Data on crystals of two elements: elastic constant C44 and Young's modulus

Calculations with PET-OMat-S in UPET provided the elastic constant C44 and Young's modulus for the 13 crystals of two elements in the following table. Unlike the other columns, the mean atomic mass follows from the formula alone and was not calculated.

\begin{tabular}{lrrr}
\hline
crystal & C44 (GPa) & Young's modulus (GPa) & mean atomic mass (u) \\
\hline
Al5Co (R-3c) & 15.31 & 63.3 & 32.3 \\
NbGa12 (Im-3) & 17.88 & 45.3 & 71.5 \\
CaSn3 (Cu3Au type) & 20.70 & 35.7 & 99.1 \\
Ga2Pt (antifluorite) & 22.47 & 55.1 & 111.5 \\
AgPt (NiAs type) & 29.46 & 143.5 & 151.5 \\
Hg6Mo (Fm-3m) & 32.18 & 71.5 & 185.6 \\
Ni2Cu5 (R-3m) & 51.35 & 170.4 & 62.2 \\
Si9Ge (R3m) & 52.89 & 143.3 & 32.5 \\
AuPt7 (Fm-3m) & 67.96 & 125.1 & 195.3 \\
NbOs2 (cubic Laves) & 121.03 & 253.4 & 157.8 \\
TiOs (CsCl type) & 122.70 & 336.7 & 119.0 \\
Al5Fe3 (P4/mmm) & 136.49 & 253.8 & 37.8 \\
TiB2 (P6/mmm) & 246.52 & 556.4 & 23.2 \\
\hline
\end{tabular}

There is a tendency for the elastic constant C44 to be higher where the Young's modulus is higher. For Al5Co and CaSn3, the tendency is reversed. Although Al5Co has the higher Young's modulus (63.3 GPa against 35.7 GPa), its elastic constant C44 of 15.31 GPa is lower than that of CaSn3, 20.70 GPa. In the data for AgPt and AuPt7, too, the tendency does not hold. The Young's modulus is higher for AgPt (143.5 GPa) than for AuPt7 (125.1 GPa), yet the elastic constant C44 of AgPt is lower, with 29.46 GPa against 67.96 GPa.